Density of states near the Fermi level, mean nearest-neighbour distance and work function for a set of films with (100) faces

Calculations with LDA in VASP were carried out for 18 films with (100) faces, and the resulting density of states near the Fermi level, mean nearest-neighbour distance and work function are collected in the table.

| crystal | crystal structure | film | DOS within 0.2 eV of the Fermi level (states/eV per atom) | mean nearest-neighbour distance (Å) | work function (eV) |
|---|---|---|---|---|---|
| Sn(100) | I4_1/amd | 17.3 Å | 0.5 | 2.946 | 4.3 |
| TiNb2Al9(100) | C2/m | 20.4 Å | 0.4 | 2.659 | 4.5 |
| PdPt(100) | P4/nmm | 5.5 Å | 2.0 | 2.644 | 5.6 |
| NbW(100) | Cmmm | 6.4 Å | 1.8 | 2.631 | 4.2 |
| W3Mo2(100) | C2/m | 12.8 Å | 0.7 | 2.614 | 4.6 |
| ZrPtSi2(100) | Pmn2_1 | 4.1 Å | 0.5 | 2.490 | 4.7 |
| WMoSi4(100) | C2/m | 3.9 Å | 1.2 | 2.480 | 4.6 |
| Al2Cu(100) | I4/mcm | 11.9 Å | 0.4 | 2.466 | 4.6 |
| ZrVSi2(100) | Pmn2_1 | 3.7 Å | 0.9 | 2.462 | 4.3 |
| PdSe2(100) | Pa-3 | 6.2 Å | 0.3 | 2.455 | 5.2 |
| Ti2TaSi6(100) | – | 7 Å, Ta at the surface | 0.6 | 2.452 | 4.4 |
| Ru5Si3(100) | Pbam | 7.8 Å | 0.9 | 2.393 | 4.7 |
| CaMoS2Cl(100) | I-4m2 | 3.8 Å | 0.9 | 2.322 | 4.9 |
| Al2GaAsN2(100) | I-4m2 | 6.8 Å | 0.1 | 1.953 | 3.9 |
| VO2(100) | – | 11 Å, O at the surface | 0.6 | 1.827 | 6.0 |
| Sc3CoC4(100) | Immm | 8.4 Å | 0.6 | 1.817 | 4.1 |
| LaNiBN(100) | P4/nmm | 3.7 Å | 0.5 | 1.812 | 3.0 |
| LuNi2B2C(100) | I4/mmm | 5.1 Å | 0.5 | 1.799 | 4.5 |

The largest work function in the table is found for VO2(100) (6.0 eV), and the smallest work function for LaNiBN(100) (3.0 eV). The values of density of states near the Fermi level show no clear dependence on work function here.